# Work function, surface energy, mean nearest-neighbour distance and density of states near the Fermi level computed for films with (0001) faces

The work function, surface energy, mean nearest-neighbour distance and density of states near the Fermi level given here for 9 films with (0001) faces are results of PBE calculations carried out with CP2K 2026.2.

| crystal | crystal structure | film | work function (eV) | surface energy (J/m²) | mean nearest-neighbour distance (Å) | DOS within 0.2 eV of the Fermi level (states/eV per atom) |
|---|---|---|---|---|---|---|
| Al3Ni2(0001) | P-3m1 | 19.7 Å | 4.136 | 1.7 | 2.44 | 0.26 |
| AlCo2Si2(0001) | P-3m1 | 13.9 Å | 5.015 | 1.6 | 2.32 | 0.28 |
| LiAg2(0001) | P-3m1 | 6.8 Å | 4.193 | 0.6 | 2.73 | 0.31 |
| NbSi2(0001) | P6_422 | 11.0 Å | 4.242 | 2.3 | 2.59 | 0.79 |
| TaGe2(0001) | P6_222 | 9.0 Å | 4.391 | 1.8 | 2.61 | 0.81 |
| VSi2(0001) | P6_422 | 6.3 Å | 4.309 | 2.2 | 2.49 | 1.07 |
| CrW4(0001) | R-3m | 4.5 Å | 3.737 | 3.7 | 2.47 | 1.28 |
| Ti3In(0001) | P6_3/mmc | 9.5 Å | 4.316 | 1.7 | 2.81 | 1.71 |
| Lu(0001) | hcp | 16.1 Å | 3.215 | 1.2 | 3.41 | 2.15 |

The density of states near the Fermi level ranges from 0.26 states/eV per atom for Al3Ni2(0001) to 2.15 states/eV per atom for Lu(0001). Crystals with a higher density of states near the Fermi level tend to have a larger mean nearest-neighbour distance as well. An exception is CrW4(0001): its density of states near the Fermi level is higher than that of LiAg2(0001) (1.28 states/eV per atom against 0.31 states/eV per atom), yet its mean nearest-neighbour distance is smaller (2.47 Å against 2.73 Å).